Using MACE 0.3.16 and MACE-MPA-0+D3(BJ), we calculated the maximum zone-centre phonon frequency without LO shift and density for 10 crystals that contain indium, and the table shows the results. Mean atomic masses need no calculations of this kind, since the formula fixes them.

| crystal | mean atomic mass (u) | max. phonon at Γ, no LO shift (cm⁻¹) | density (g/cm³) |
|---|---|---|---|
| AlIn2As3 (P3m1) | 80.2 | 344 | 5.025 |
| InCuI2Br2 (P2/m) | 98.7 | 203 | 5.544 |
| Ca2In2O5 (Ima2) | 43.3 | 627 | 5.009 |
| In2PN (P-4m2) | 68.7 | 429 | 5.743 |
| InCu3O2 (P2) | 56.2 | 642 | 6.356 |
| InB3PN3 (Pmm2) | 27.5 | 1268 | 3.650 |
| In3SbP2 (Cc) | 88.0 | 325 | 5.168 |
| GaIn3Sb4 (P-43m) | 112.7 | 198 | 5.645 |
| AlInO3 (P6_3/mmc) | 38.0 | 745 | 5.714 |
| Ga5In3TeSe7 (Cm) | 85.8 | 283 | 5.205 |

The maximum zone-centre phonon frequency without LO shift generally moves against the mean atomic mass. Crystals with a higher mean atomic mass mostly show a lower maximum zone-centre phonon frequency without LO shift, even if not all of them do. Compare InCu3O2 with Ca2In2O5. InCu3O2 has a higher mean atomic mass, 56.2 u against 43.3 u, and still its maximum zone-centre phonon frequency without LO shift, at 642 cm⁻¹, is higher than that of Ca2In2O5, at 627 cm⁻¹. Of all the crystals here, InB3PN3 has the highest maximum zone-centre phonon frequency without LO shift (1268 cm⁻¹) and GaIn3Sb4 the lowest (198 cm⁻¹).